## The mean nearest-neighbour distance, energy above the bulk, electron affinity and ionisation energy of single layers that contain phosphorus from calculation

Calculations with PBE+D3(BJ) in GPAW gave the mean nearest-neighbour distance, energy above the bulk, electron affinity and ionisation energy for 7 single layers that contain phosphorus, which are tabulated below.

| crystal | mean nearest-neighbour distance (Å) | energy above the bulk (J/m²) | electron affinity (eV) | ionisation energy (eV) |
|---|---|---|---|---|
| SbPO4 | 1.6326 | 0.530 | 2.31 | 6.70 |
| Ge2AsP | 2.4006 | 0.486 | 3.84 | 5.40 |
| AsP | 2.3047 | 0.618 | 3.92 | 4.55 |
| ZnPTe3 | 2.4929 | 0.364 | 4.24 | 4.80 |
| InCuP2Se6 | 2.3156 | 0.365 | 4.38 | 5.00 |
| Pd3P2S8 | 2.1165 | 0.435 | 4.58 | 6.37 |
| In2PBr | 2.6644 | 0.202 | 5.24 | 5.53 |

Across the table, the electron affinity mostly decreased where the energy above the bulk increased. Against this tendency, the energy above the bulk of Pd3P2S8 (0.435 J/m²) exceeded that of ZnPTe3 (0.364 J/m²), while the electron affinity of Pd3P2S8, at 4.58 eV, was larger than that of ZnPTe3, at 4.24 eV. Among these crystals, the electron affinity was largest for In2PBr, with 5.24 eV, and smallest for SbPO4, with 2.31 eV.